Using UPET 0.3.1 at the PET-OMat-S level, we have calculated the mean nearest-neighbour distance and surface energy of 17 films with (11-20) faces that contain carbon, and the table below sets them side by side.

| crystal | crystal structure | film | mean nearest-neighbour distance (Å) | surface energy (J/m²) |
|---|---|---|---|---|
| Nb2CN(11-20) | P3m1 | 6.5 Å | 2.0119 | 1.433 |
| TaNb3C4(11-20) | R-3m | 7.9 Å | 2.1665 | 2.811 |
| TaSi2SnC2(11-20) | P3m1 | 9.3 Å | 2.0351 | 1.535 |
| Ta2W2CN3(11-20) | P3m1 | 4.4 Å | 2.0963 | 2.592 |
| WSiC2(11-20) | R3m | 6.2 Å | 1.8838 | 1.936 |
| NbWCN(11-20) | P3m1 | 7.3 Å | 2.1131 | 3.010 |
| In2TeC(11-20) | R3m | 5.9 Å | 2.3491 | 0.471 |
| Ge3C(11-20) | R3m | 5.5 Å | 2.0995 | 0.634 |
| ZrWC2(11-20) | P-6m2 | 7.7 Å | 2.1261 | 3.011 |
| Ti2CN(11-20) | P-3m1 | 9.0 Å | 2.0520 | 2.874 |
| HfTi3CN3(11-20) | R3m | 7.7 Å | 2.0534 | 2.700 |
| ScTaC2(11-20) | R-3m | 9.6 Å | 2.1372 | 2.857 |
| HfNbCN(11-20) | R3m | 9.6 Å | 2.1619 | 2.636 |
| Si3GeSnC3(11-20) | P3m1 | 6.7 Å | 1.9439 | 1.027 |
| TaNbC2(11-20) | R-3m | 7.9 Å | 2.1611 | 2.839 |
| NbSiC2(11-20) | P3m1 | 8.0 Å | 1.9248 | 1.751 |
| Ta2AlC(11-20) | R-3m | 4.6 Å | 2.2622 | 2.458 |

In the table, In2TeC(11-20) has the largest mean nearest-neighbour distance and WSiC2(11-20) the smallest, with values of 2.3491 Å and 1.8838 Å respectively. For these crystals, knowing the surface energy tells us little about the mean nearest-neighbour distance, since the two are not clearly related here.